**Table of distance to the site's neighbours, gap between filled and empty levels and change in volume per atom for point defects in crystals that contain fluorine**

The table below lists the distance to the site's neighbours, gap between filled and empty levels and change in volume per atom of 14 point defects in crystals that contain fluorine. All values were calculated with r2SCAN in the unnamed code.

```
crystal     crystal structure                      defect  mean distance to neighbours (Å)  gap between filled and empty levels (eV)  change in volume (%)
Li4Co3OF8                  Cm  Mn-doped, cell of 48 atoms                             2.03                                       0.1                 0.022
ZnF2                   rutile  Al-doped, cell of 48 atoms                             1.83                                       0.0                 0.250
Ba2CuO2F                 R-3m  Ni-doped, cell of 42 atoms                             1.76                                       0.0                -0.197
MgF2                 P4_2/mnm  In-doped, cell of 24 atoms                             2.24                                       0.1                 6.998
LaLuF6                   P2/m  Hf-doped, cell of 32 atoms                             2.22                                       0.5                -3.551
SrCuSeF                P4/nmm   S-doped, cell of 32 atoms                             2.38                                       1.8                -0.874
ZnSnF6                    R-3  Pb-doped, cell of 32 atoms                             2.07                                       3.4                 1.036
LiAuF6                    R-3  Ag-doped, cell of 32 atoms                             1.90                                       1.5                -0.420
Y4As3F3                  P2/m                     16.7% O                             1.99                                       0.0                -0.798
RbCOF3                 P2_1/c   N-doped, cell of 24 atoms                             1.30                                       1.7                 1.465
HfNF             half-Heusler  Zr-doped, cell of 48 atoms                             2.24                                       4.2                 0.136
CsBe2BO3F2                R32   N-doped, cell of 36 atoms                             1.45                                       2.4                 0.535
BaMgF4                 Cmc2_1                    12.5% Cl                             2.43                                       6.6                14.072
BaZnAsF                P4/nmm                    12.5% Te                             2.83                                       0.0                 2.121
```

The distance to the site's neighbours spans from 1.30 Å for N-doped RbCOF3 to 2.83 Å for BaZnAsF with 12.5% Te. Sorting by gap between filled and empty levels does not put the distance to the site's neighbours values into any recognisable order. The 4 crystals that contain oxygen have a mean distance to the site's neighbours of 1.64 Å, the others one of 2.21 Å.